Computed mean nearest-neighbour distance and band gap for films with (0001) faces that contain sulfur

The following table gives calculated values of mean nearest-neighbour distance and band gap for 8 films with (0001) faces that contain sulfur. The calculations were carried out in GPAW at the PBEsol level.

| crystal | crystal structure | film | mean nearest-neighbour distance (Å) | band gap (eV) |
|---|---|---|---|---|
| C5S2O8(0001) | – | 8 Å, S at the surface | 1.4101 | 2.4 |
| Ni3S2(0001) | R32 | 7.0 Å | 2.1892 | 0.0 |
| CuS(0001) | P6_3/mmc | 21.6 Å | 2.1974 | 0.0 |
| Al2S3(0001) | R-3c | 10.9 Å | 2.3484 | 1.3 |
| In2S3(0001) | R-3c | 11.7 Å | 2.5558 | 0.8 |
| Te5S2(0001) | – | 14 Å, S at the surface | 2.5757 | 0.0 |
| Lu2S3(0001) | R-3c | 9.0 Å | 2.6036 | 2.3 |
| Te2S(0001) | – | 12 Å, S at the surface | 2.8638 | 0.0 |

Comparing the band gap with the mean nearest-neighbour distance, we find no consistent pattern in these data. The calculated mean nearest-neighbour distance reaches its largest value for Te2S(0001), namely 2.8638 Å, and its smallest for C5S2O8(0001), namely 1.4101 Å.